**Computed volume per atom and density for a set of crystals of space group I4/mmm**

Listed below are 13 crystals of space group I4/mmm with their volume per atom and density. All values were computed with PET-OMat-S using UPET.

```
crystal     volume per atom (Å³)  density (g/cm³)
FePd4Pt3                    15.1            14.67
HfCo2Pt2                    15.7            14.48
AuPd3                       15.9            13.45
Pd5B                        14.3            10.50
Ag3Pd                       17.1            10.46
CaPt2P2                     17.3             9.43
ZrHf2Si2N5                  10.9             8.76
CuSn4                       24.5             7.31
Nd2SbO2                     22.1             6.64
Al7Pt                       15.8             5.06
CsAuBr3                     37.4             5.05
CaIn                        28.7             4.48
Rb5H4Cl                     34.9             2.22
```

No crystal in the table exceeds FePd4Pt3 in density (14.67 g/cm³), and none falls below Rb5H4Cl (2.22 g/cm³). Crystals with a higher density tend to have a smaller volume per atom. An exception is AuPd3: its density is higher than that of ZrHf2Si2N5 (13.45 g/cm³ against 8.76 g/cm³), yet its volume per atom is larger (15.9 Å³ against 10.9 Å³). The atoms of AuPd3 are on average heavier than those of ZrHf2Si2N5, at 129 u against 57 u. For this reason AuPd3 is the denser of the two, even though its volume per atom is larger. Al7Pt and CsAuBr3 have almost the same density (5.06 g/cm³ and 5.05 g/cm³) but clearly different volume per atom (15.8 Å³ and 37.4 Å³).